The numbers below are calculated, not measured: defect formation energy and maximum shift of a host atom for 11 carbon interstitials in crystals that contain silicon, obtained with PET-OMat-S in UPET.

```
crystal,crystal structure,defect,defect formation energy (eV),max. shift of a host atom (Å)
TaSiC2,P6_3mc,"C interstitial, cell of 33 atoms",1.9,0.42
Ti3TaSi8,Cm,"C interstitial, cell of 25 atoms",2.3,0.25
WMoSiC,P3m1,"C interstitial, cell of 37 atoms",1.9,0.17
Si4GeC5,I-4m2,"C interstitial, cell of 51 atoms",5.4,0.62
GeSiC2,R3m,"C interstitial, cell of 29 atoms",5.0,0.63
SiC5,P3m1,"C interstitial, +0.75% biaxial strain in the (0001) plane, cell of 55 atoms",4.5,0.50
VWMoSi6,Fmm2,"C interstitial, cell of 28 atoms",3.2,0.31
ZrTiSi4,F222,"C interstitial, cell of 37 atoms",2.0,0.30
V5Si3,P6_3/mcm,"C interstitial, cell of 33 atoms",-2.4,0.06
PtIrSi2,P2_1/m,"C interstitial, cell of 33 atoms",3.5,0.78
SiGe2C,P3m1,"C interstitial, cell of 37 atoms",2.3,0.68
```

Looking down the columns, crystals with a larger maximum shift of a host atom usually also show a higher defect formation energy. For the C interstitial in TaSiC2 and the C interstitial in Ti3TaSi8, the maximum shift of a host atom is 0.42 Å and 0.25 Å, and the defect formation energy is 1.9 eV and 2.3 eV. Here the crystal with the larger maximum shift of a host atom has the lower defect formation energy, against the tendency. Likewise, the C interstitial in PtIrSi2 does not follow the pattern when compared with the C interstitial in Si4GeC5. Its maximum shift of a host atom is larger, at 0.78 Å against 0.62 Å, while its defect formation energy, at 3.5 eV, is lower than that of the C interstitial in Si4GeC5, which is 5.4 eV. The highest defect formation energy in the table belongs to the C interstitial in Si4GeC5 (5.4 eV). The lowest belongs to the C interstitial in V5Si3 (-2.4 eV).

All defects here are neutral. Their energies refer to atoms exchanged with the pure elements.